For this screening we calculated the lattice parameter a, bulk modulus and Poisson's ratio of 11 crystals with the rock-salt structure using SevenNet-0 as implemented in SevenNet, and the results are collected in the table. The mean atomic mass in the table is not a calculated result but follows directly from each formula.

| crystal | mean atomic mass (u) | a (Å) | bulk modulus (GPa) | Poisson's ratio |
|---|---|---|---|---|
| SmS | 91.21 | 5.67 | 82.0 | 0.36 |
| ScAs | 59.94 | 5.49 | 80.1 | 0.33 |
| HfGe | 125.56 | 5.43 | 106.0 | 0.36 |
| GaAs | 72.32 | 5.36 | 70.3 | 0.31 |
| ZrP | 61.10 | 5.30 | 144.1 | 0.32 |
| ZrC | 51.62 | 4.72 | 242.7 | 0.24 |
| InN | 64.41 | 4.71 | 164.4 | 0.32 |
| HfC | 95.25 | 4.65 | 256.7 | 0.25 |
| TiC | 29.94 | 4.34 | 271.5 | 0.25 |
| GaN | 41.87 | 4.28 | 244.0 | 0.32 |
| MgO | 20.15 | 4.25 | 129.9 | 0.22 |

No steady group trend appears in TiC 0.25, ZrC 0.24, HfC 0.25. The Poisson's ratio goes up at some steps and down at others. There is a general tendency for a larger lattice parameter a to come with a higher Poisson's ratio, with some exceptions. Compare GaN with ZrC: the Poisson's ratio is higher for GaN (0.32 against 0.24), while the lattice parameter a is smaller (4.28 Å against 4.72 Å).